Formation energy and mean nearest-neighbour distance for a set of crystals of three elements

Calculations with PET-OMat-S, carried out in UPET, provide the formation energy and mean nearest-neighbour distance of the 20 crystals of three elements listed in the table below.

```
crystal            formation energy (eV/atom)  mean nearest-neighbour distance (Å)
Pb2TeSe (R-3m)                        -0.4866                                3.164
Y2ZnPt (P4/mmm)                       -0.8195                                3.046
SrPdAs (P6_3/mmc)                     -0.9573                                2.783
BaHfS3 (P6_3/mmc)                     -1.7899                                2.729
Au7SiGe (P3m1)                         0.0763                                2.718
Hf3P2Se3 (P-62m)                      -0.8827                                2.649
ScRuGe (P-62m)                        -0.7579                                2.611
Ca2ZnAs2 (I4/mmm)                     -0.8290                                2.571
ZrHfS4 (R-3m)                         -1.2689                                2.562
CoW3Si8 (Immm)                        -0.2164                                2.549
CoNi8Ru3 (Pmmm)                        0.1525                                2.530
CoNi2Pt (C2/m)                        -0.0436                                2.519
CaCo2Ge2 (I4/mmm)                     -0.4662                                2.494
Fe9Ni2Pt (P4/mmm)                     -0.0029                                2.482
Ga3SbP2 (Imm2)                        -0.2864                                2.430
Ta4WN5 (P-6m2)                        -0.9945                                2.219
Nb3VN4 (Imm2)                         -1.1199                                2.174
TaV3N4 (R-3m)                         -1.0032                                2.089
MnWB2 (Amm2)                          -0.4202                                2.039
MoGeC2 (P3m1)                          0.5077                                1.996
```

The formation energy ranges from -1.7899 eV/atom for BaHfS3 to 0.5077 eV/atom for MoGeC2. There is no evident relation in this table between the formation energy of a crystal and its mean nearest-neighbour distance. A mean formation energy of -1.3138 eV/atom is found for the 3 crystals that contain hafnium, compared with -0.4510 eV/atom for the rest of the table.